Below are maximum shift of a host atom and outward shift of the neighbours of 7 point defects in crystals that contain hafnium. All values were calculated with SevenNet-l3i5+D3(BJ) in SevenNet.

| crystal | crystal structure | defect | max. shift of a host atom (Å) | mean outward shift of neighbours (Å) |
|---|---|---|---|---|
| Cs2HfF6 | P-3m1 | F vacancy, cell of 26 atoms | 0.40 | 0.215 |
| ZrHf2TiO8 | P-42m | Zr-on-Hf antisite, cell of 24 atoms | 0.03 | 0.018 |
| Zr2HfTiO8 | I-4 | Hf-on-Zr antisite (8-fold site), cell of 24 atoms | 0.03 | -0.022 |
| Hf2VAlO8 | I-4 | V-on-Hf antisite (site 1 of 2), cell of 24 atoms | 0.14 | -0.045 |
| ZrHfO4 | I4_1/a | O vacancy, cell of 23 atoms | 0.15 | -0.076 |
| HfSi2SnO8 | I-4m2 | Si-on-Sn antisite, cell of 48 atoms | 0.34 | -0.083 |
| HfSiO4 | I4_1/amd | O vacancy, cell of 35 atoms | 0.30 | -0.269 |

Outward shift of the neighbours is largest for the F vacancy in Cs2HfF6 (0.215 Å) and smallest for the O vacancy in HfSiO4 (-0.269 Å). Maximum shift of a host atom and outward shift of the neighbours are not clearly related here.